**Calculated mean nearest-neighbour distance and density for crystals of space group Pmm2**

This covers 13 crystals of space group Pmm2. For each one the table gives mean nearest-neighbour distance and density, calculated with LDA in SIESTA 5.4.2.

| crystal | mean nearest-neighbour distance (Å) | density (g/cm³) |
|---|---|---|
| ZrTi2NbSi8 | 2.50 | 4.8 |
| In4SbN3 | 2.25 | 6.9 |
| InAu5 | 2.84 | 17.4 |
| TaNb3As2P2 | 2.54 | 8.6 |
| Ag5PdSn2 | 2.82 | 10.7 |
| Ta2WMoSe8 | 2.55 | 8.7 |
| TiTa2VSi4 | 2.57 | 8.3 |
| Ag5Bi3Sb4 | 2.97 | 9.6 |
| NbWMo2Se8 | 2.54 | 7.7 |
| CuAg2Sn | 2.79 | 10.0 |
| Ti2IBrN2 | 2.21 | 5.0 |
| Hf3Ti5Si8 | 2.59 | 6.9 |
| ZrHf3 | 3.07 | 12.4 |

There is a rough trend. A higher density mostly comes with a larger mean nearest-neighbour distance. The trend breaks for TaNb3As2P2 and Hf3Ti5Si8. Their densities are 8.6 g/cm³ and 6.9 g/cm³, their mean nearest-neighbour distances 2.54 Å and 2.59 Å. So TaNb3As2P2 has the higher density but a smaller mean nearest-neighbour distance.